Here are 12 crystals that contain lead with their volumes per atom, calculated with r2SCAN using GPAW. The average atomic mass column needs no calculation beyond the formula itself.

```
crystal	structure	mean atomic mass (u)	volume per atom (Å³)
TiSnPb2O6	P4mm	67.7	13.2
Ru4Si3Pb	R3	87.0	14.7
Ba2SnPbO6	Fm-3m	69.7	14.9
Cd3PbS4	Pm-3m	84.1	21.8
Ge7Pb3C2	Cm	96.2	22.7
Ge2Pb5C3	P3m1	121.7	23.8
SnPb2S3	I4/mmm	104.9	25.9
MgPb3Se4	Pm-3m	120.2	27.6
Ge2PbTe3	Immm	122.5	29.3
LaPb2Bi	P4/mmm	190.6	30.8
PbSb	P4/mmm	164.5	31.2
CsPbI3	P4/mbm	144.2	49.5
```

Of all the crystals here, CsPbI3 has the largest volume per atom (49.5 Å³) and TiSnPb2O6 the smallest (13.2 Å³). There is a tendency for a higher mean atomic mass to come with a larger volume per atom. Against this, LaPb2Bi has a higher mean atomic mass than CsPbI3 (190.6 u against 144.2 u), while its volume per atom is smaller: 30.8 Å³ against 49.5 Å³.